This table covers 12 point defects in crystals that contain nitrogen. The columns give maximum atomic spin moment and maximum gap near the Fermi level, calculated with HSE06 in VASP. These calculations start from structures relaxed with another method, LDA.

```json
[
  {"crystal": "Si3N4", "crystal structure": "I-43d", "defect": "Si vacancy, cell of 27 atoms", "max. spin moment of an atom (μB)": 0.518, "max. gap near the Fermi level (eV)": 3.25},
  {"crystal": "Si9Ge3N16", "crystal structure": "P1", "defect": "C-doped, cell of 28 atoms", "max. spin moment of an atom (μB)": 0.382, "max. gap near the Fermi level (eV)": 3.02},
  {"crystal": "Si3Ge3N8", "crystal structure": "Pm", "defect": "C-doped, cell of 28 atoms", "max. spin moment of an atom (μB)": 0.411, "max. gap near the Fermi level (eV)": 2.77},
  {"crystal": "Ge2SiN4", "crystal structure": "Pm", "defect": "O-doped, cell of 28 atoms", "max. spin moment of an atom (μB)": 0.302, "max. gap near the Fermi level (eV)": 2.71},
  {"crystal": "BN", "crystal structure": "–", "defect": "Ge-doped, sheet, cell of 32 atoms", "max. spin moment of an atom (μB)": 0.330, "max. gap near the Fermi level (eV)": 2.69},
  {"crystal": "AlBN2", "crystal structure": "–", "defect": "Ge-doped, sheet, cell of 32 atoms", "max. spin moment of an atom (μB)": 0.177, "max. gap near the Fermi level (eV)": 2.26},
  {"crystal": "GaAl3N4", "crystal structure": "P3m1", "defect": "Al vacancy (site 3 of 3), cell of 31 atoms", "max. spin moment of an atom (μB)": 0.506, "max. gap near the Fermi level (eV)": 1.71},
  {"crystal": "Si5GeN8", "crystal structure": "I-4", "defect": "Bi-doped, cell of 28 atoms", "max. spin moment of an atom (μB)": 0.155, "max. gap near the Fermi level (eV)": 1.62},
  {"crystal": "ScAl5N6", "crystal structure": "R3", "defect": "N vacancy (site 2 of 4), cell of 23 atoms", "max. spin moment of an atom (μB)": 0.277, "max. gap near the Fermi level (eV)": 1.52},
  {"crystal": "Ge3N4", "crystal structure": "P31c", "defect": "N interstitial, cell of 29 atoms", "max. spin moment of an atom (μB)": 0.556, "max. gap near the Fermi level (eV)": 1.47},
  {"crystal": "Si2GeN4", "crystal structure": "Pm", "defect": "N vacancy (site 1 of 8), cell of 27 atoms", "max. spin moment of an atom (μB)": 0.190, "max. gap near the Fermi level (eV)": 1.19},
  {"crystal": "MgSnN2", "crystal structure": "R3m", "defect": "Mg-on-Sn antisite, cell of 64 atoms", "max. spin moment of an atom (μB)": 0.689, "max. gap near the Fermi level (eV)": 0.58}
]
```

No clear link between the maximum atomic spin moment and the maximum gap near the Fermi level appears here. The maximum atomic spin moment is largest for the Mg-on-Sn antisite in MgSnN2 (0.689 μB) and smallest for Bi-doped Si5GeN8 (0.155 μB).